The table lists the elastic constant C13, minimum optical phonon frequency and elastic constant C12 of 9 crystals that contain lanthanum, calculated with PBEsol in Quantum ESPRESSO.

| crystal | structure | C13 (GPa) | min. optical phonon at Γ (cm⁻¹) | C12 (GPa) |
|---|---|---|---|---|
| La2O3 | P-3m1 | 87 | 104.6 | 130.95 |
| CaLaAlO4 | I4mm | 126 | 131.8 | 93.52 |
| La2S3 | P-3m1 | 52 | 79.8 | 65.14 |
| LaAlSi | I4_1md | 54 | 111.8 | 58.03 |
| LaTeF | P4/nmm | 59 | 72.3 | 56.57 |
| LaAlGe | I4_1md | 52 | 72.5 | 55.54 |
| LaCl3 | P6_3/m | 30 | 83.0 | 20.15 |
| La2Br3Cl3 | P-6 | 30 | 77.4 | 18.16 |
| NaLi2LaBi2 | P-3m1 | 20 | 65.7 | 15.60 |

In most pairs of crystals, the one with the higher elastic constant C13 also has the higher elastic constant C12. The trend fails for LaTeF against La2S3. With the higher elastic constant C13 (59 GPa against 52 GPa), LaTeF has the lower elastic constant C12 (56.57 GPa against 65.14 GPa). For the 3 crystals that contain aluminium, the elastic constant C13 averages 77 GPa. For the others it averages 46 GPa.